The table lists the gap between filled and empty levels and maximum shift of a host atom of 9 selenium vacancies, all calculated with PBE in VASP.

```
crystal    crystal structure                                              defect  gap between filled and empty levels (eV)  max. shift of a host atom (Å)
TeSe5                     P1          Se vacancy (site 1 of 5), cell of 29 atoms                                     0.000                           0.27
SnPbTeSe2                  –  Se vacancy (next to 3 Sn), sheet, cell of 34 atoms                                     0.019                           0.65
KPt2Se3                 R-3m                        Se vacancy, cell of 23 atoms                                     0.028                           0.47
CuBiSeO               P4/nmm                        Se vacancy, cell of 31 atoms                                     0.146                           0.29
Sb2Te2Se                  Pm          Se vacancy (3-fold site), cell of 29 atoms                                     0.199                           0.32
GaTlSeS                    –                 Se vacancy, sheet, cell of 35 atoms                                     0.808                           0.91
ZnCd3Se4                P3m1          Se vacancy (site 2 of 4), cell of 31 atoms                                     0.819                           0.94
AlCuSe2                I-42d                        Se vacancy, cell of 31 atoms                                     1.172                           0.65
Zn5Se4S                  R3m          Se vacancy (site 1 of 4), cell of 29 atoms                                     1.312                           0.72
```

On the whole, the crystals with a larger maximum shift of a host atom are also the ones with a larger gap between filled and empty levels. The trend fails for the Se vacancy in SnPbTeSe2 and the Se vacancy in Sb2Te2Se. The Se vacancy in SnPbTeSe2 leads in maximum shift of a host atom, 0.65 Å to 0.32 Å, and yet its gap between filled and empty levels of 0.019 eV is smaller than the 0.199 eV of the Se vacancy in Sb2Te2Se. The Se vacancy in GaTlSeS and the Se vacancy in AlCuSe2 likewise go against the tendency. Although the Se vacancy in GaTlSeS has a larger maximum shift of a host atom than the Se vacancy in AlCuSe2 (0.91 Å and 0.65 Å), the gap between filled and empty levels of the Se vacancy in GaTlSeS is smaller (0.808 eV and 1.172 eV).